# Results for crystals that contain thallium: band gap, electronic permittivity and density

We calculated band gap, electronic permittivity and density for 9 crystals that contain thallium. The runs used PBE in the unnamed code. Results are in the table.

```
crystal,band gap (eV),electronic relative permittivity,density (g/cm³)
Y3ZnTlP4 (P-43m),1.1,8.44,4.0
KTlSnF6 (P3m1),4.7,2.46,5.0
GaTlF4 (I-4m2),4.3,2.45,5.1
Tl2SnCl6 (Fm-3m),2.4,3.52,4.5
RbTlSnF6 (P3m1),4.9,2.45,5.2
TlAuSnF6 (P3m1),1.7,3.28,6.7
InTlPb2I6 (Amm2),2.0,6.45,5.7
Tl2SnF6 (P-3m1),4.4,2.83,6.4
Tl3AsS3 (R3m),1.2,8.44,6.4
```

The trend is negative. Crystals whose band gap is larger usually show a lower electronic permittivity. The trend fails for KTlSnF6 and GaTlF4. Of the two, KTlSnF6 has the larger band gap, at 4.7 eV against 4.3 eV. Yet its electronic permittivity of 2.46 is higher than the 2.45 of GaTlF4. Mean electronic permittivity: 2.69 for the 5 crystals that contain fluorine, 6.71 for the rest.